Calculated minimum optical phonon frequency and formation energy for a set of crystals of space group P3m1 that contain tin

SIESTA calculations with PBE give the minimum optical phonon frequency and formation energy of the 11 crystals of space group P3m1 that contain tin listed here.

| crystal | min. optical phonon at Γ (cm⁻¹) | formation energy (eV/atom) |
|---|---|---|
| NiCu2AuSn4 | 61.0 | −0.0320 |
| CdAg2Sn | 30.8 | 0.0627 |
| ZnSnTeSe | 19.8 | −0.3125 |
| ZnSnO2 | 53.2 | −1.1347 |
| V2GeSn | 142.6 | 0.3909 |
| Si2GeSn | 58.2 | 0.1393 |
| BaGaSnH | 89.8 | −0.5912 |
| GaSnPbH | −72.7 | 0.1658 |
| La2MgAu2Sn | 39.1 | −0.6534 |
| SrGaSnH | 97.8 | −0.5198 |
| CaGaSnH | 114.9 | −0.4131 |

V2GeSn has the highest formation energy (0.3909 eV/atom), ZnSnO2 the lowest (−1.1347 eV/atom). No clear trend links the minimum optical phonon frequency to the formation energy for these crystals. The formation energy drops monotonically down the group (CaGaSnH −0.4131 eV/atom, SrGaSnH −0.5198 eV/atom, BaGaSnH −0.5912 eV/atom).

Phonon frequencies listed as negative are imaginary, so the structure in this form is not dynamically stable.